## Values of formation energies for a set of crystals that contain sulfur

Here are 12 crystals that contain sulfur with their formation energies, calculated with MS2 using VASP 6.6.1. As for the mean atomic mass, that is taken from the formula rather than calculated.

| crystal | structure | formation energy (eV/atom) | mean atomic mass (u) |
|---|---|---|---|
| Cd5HgTe3S3 | P3m1 | -0.380 | 103.5 |
| Zn2SeS | P6_3mc | -0.711 | 60.4 |
| K4TaNb3S12 | R3m | -1.001 | 50.0 |
| Cd2SeS | P6_3mc | -0.589 | 84.0 |
| Rb2Y2S3O | Pm | -2.187 | 57.6 |
| CdS | wurtzite | -0.619 | 72.2 |
| CdS | rock salt | -0.538 | 72.2 |
| Ge4Te3S | Pm-3m | -0.044 | 88.2 |
| Al2Ag2Se3S | C2 | -0.676 | 67.3 |
| HgPb5Te3S3 | P3m1 | -0.173 | 143.0 |
| Al2Ag2SeS3 | C2 | -0.763 | 55.6 |
| CdHg3SeS3 | Amm2 | -0.235 | 111.2 |

Ge4Te3S has the highest formation energy in the table, at -0.044 eV/atom, and Rb2Y2S3O the lowest, at -2.187 eV/atom. Where the formation energy is higher, the mean atomic mass tends to be higher too. Ge4Te3S and CdHg3SeS3 go the other way. The formation energy is -0.044 eV/atom for Ge4Te3S and -0.235 eV/atom for CdHg3SeS3, so higher for Ge4Te3S, but the mean atomic mass of Ge4Te3S is lower, 88.2 u against 111.2 u. A mean formation energy of -0.199 eV/atom holds for the 3 crystals that contain tellurium, compared with -0.813 eV/atom for the others.